## Table of formation energy and band gap for crystals of space group Pm that contain sulfur

This table holds calculated values of the formation energy and band gap for 11 crystals of space group Pm that contain sulfur. All calculations used LDA and were run in SIESTA.

```
crystal       formation energy (eV/atom)  band gap (eV)
Zn5HgS6                            -0.72          1.480
W4SeS7                             -1.11          0.716
Mo4SeS7                            -1.20          0.619
Sn2Pb2Se3S                         -0.54          0.567
GeSnSeS                            -0.44          0.457
ZrHf3Se3S5                         -1.69          0.227
Ti2W2Se7S                          -0.88          0.000
ZrTeS2                             -1.19          0.000
W2Sn2Se7S                          -0.36          0.000
WMo3Te7S                           -0.24          0.000
ReMo3TeSe2S5                       -0.76          0.000
```

For the 3 entries that contain tellurium, the band gap averages 0.000 eV. The remaining entries average 0.508 eV. In this table, the band gap and the formation energy show no clear relation.